### Calculated maximum gap near the Fermi level and distance to the site's neighbours of point defects in crystals that contain lithium

Here we compare 7 point defects in crystals that contain lithium by their maximum gap near the Fermi level and distance to the site's neighbours. The values are not measured but calculated, with WC in SIESTA.

```
crystal    crystal structure                                           defect  max. gap near the Fermi level (eV)  mean distance to neighbours (Å)
Li2ZnSnS4                I-4                       Ga-doped, cell of 32 atoms                                 2.1                             2.30
LiLaSO                P4/nmm                                           25% Hf                                 2.4                             2.07
LiAsF6                   R-3                       Sb-doped, cell of 32 atoms                                 4.4                             1.93
KLiTe                 P4/nmm  25% Co, +1.5% biaxial strain in the (001) plane                                 0.5                             2.73
Li3Sb               P6_3/mmc                       Pb-doped, cell of 24 atoms                                 0.6                             3.15
Li2ZnCdP2              P-4m2                                         6.25% Pb                                 0.9                             2.74
LiNbO3                   R3c                                         12.5% Ru                                 1.5                             2.09
```

Crystals with a larger maximum gap near the Fermi level mostly have a smaller distance to the site's neighbours. An exception is Ga-doped Li2ZnSnS4: its maximum gap near the Fermi level is larger than that of LiNbO3 with 12.5% Ru (2.1 eV against 1.5 eV), yet its distance to the site's neighbours is larger (2.30 Å against 2.09 Å). Of all the crystals listed, Pb-doped Li3Sb has the largest distance to the site's neighbours (3.15 Å) and Sb-doped LiAsF6 the smallest (1.93 Å).